On the volume per atom, density and formation energy of crystals of space group P4_2/mmc

Using GPAW with PBEsol, we computed volume per atom, density and formation energy for 10 crystals of space group P4_2/mmc. The values follow.

```
crystal	volume per atom (Å³)	density (g/cm³)	formation energy (eV/atom)
GeH	11.6	5.27	0.455
MoH	9.2	8.71	0.095
LiZn	14.1	4.26	-0.147
TiH	9.7	4.20	-0.439
PtS	18.4	10.28	-0.457
CsKAgAuCl6	25.9	4.43	-1.095
CsRbSnI6	42.3	4.79	-1.118
CsKAgSbCl6	29.2	3.49	-1.283
CsKGaAgCl6	25.9	3.61	-1.391
CsKInAgCl6	27.7	3.64	-1.416
```

CsRbSnI6 shows the largest volume per atom here (42.3 Å³), while MoH shows the smallest (9.2 Å³). A larger volume per atom mostly goes with a lower formation energy. One case against the tendency is CsRbSnI6 versus CsKGaAgCl6: volume per atom 42.3 Å³ against 25.9 Å³, but formation energy -1.118 eV/atom against -1.391 eV/atom, so the formation energy of CsRbSnI6 is higher. Averaged over the 5 crystals that contain caesium, the volume per atom is 30.2 Å³. For the rest it is 12.6 Å³.